# Results for crystals that contain aluminium: mean nearest-neighbour distance and density

For 18 crystals that contain aluminium I calculated the mean nearest-neighbour distance and density with MACE-MPA-0, using MACE. The results are in the table. The mean atomic mass was derived from the formula rather than from the runs.

| crystal | mean atomic mass (u) | mean nearest-neighbour distance (Å) | density (g/cm³) |
|---|---|---|---|
| InAlSb2 (R-3m) | 96.33 | 2.92 | 6.09 |
| Ta3Al5W2 (P4/mmm) | 104.54 | 2.78 | 10.75 |
| Al2In3Sb5 (C2) | 100.72 | 2.73 | 5.01 |
| CaAl2Si2 (P-3m1) | 30.04 | 2.61 | 2.38 |
| Al4CuPt (I422) | 61.09 | 2.59 | 6.50 |
| AlIn2AsP2 (P3m1) | 65.58 | 2.50 | 4.29 |
| Al5GaAs6 (P31m) | 54.51 | 2.48 | 3.84 |
| AlCoMo (P31m) | 60.62 | 2.45 | 7.47 |
| Y3Ti2AlO9 (P-3m1) | 35.56 | 2.04 | 5.22 |
| Zn6Al3GaO12 (Cm) | 33.41 | 1.95 | 5.00 |
| Al2GaInN4 (Cm) | 36.82 | 1.94 | 5.02 |
| CrAlO3 (R3c) | 25.39 | 1.90 | 4.42 |
| Sc3AlGa4O12 (P1) | 31.64 | 1.89 | 4.50 |
| NbAlO4 (Pmn2_1) | 30.65 | 1.88 | 3.70 |
| CrAlF5 (Immm) | 24.85 | 1.84 | 3.32 |
| NbAlO4 (I4_1/a) | 30.65 | 1.84 | 5.03 |
| LiAl4Cu3O8 (C2) | 27.09 | 1.82 | 3.83 |
| AlB5N6 (R3) | 13.76 | 1.59 | 3.47 |

Crystals with a higher density mostly had a higher mean atomic mass as well. NbAlO4 (I4_1/a) and AlIn2AsP2 did not fit this. The density of NbAlO4 (I4_1/a) was higher (5.03 g/cm³ against 4.29 g/cm³), but its mean atomic mass was lower, 30.65 u against 65.58 u. AlIn2AsP2 came out less dense than NbAlO4 (I4_1/a) even though its atoms were heavier. This was because they took up more room, 25.4 Å³ per atom against 10.1 Å³, and density is the mean atomic mass divided by the volume per atom. Of all the crystals in the table, Ta3Al5W2 came out with the highest density, 10.75 g/cm³, while CaAl2Si2 came out with the lowest density, 2.38 g/cm³.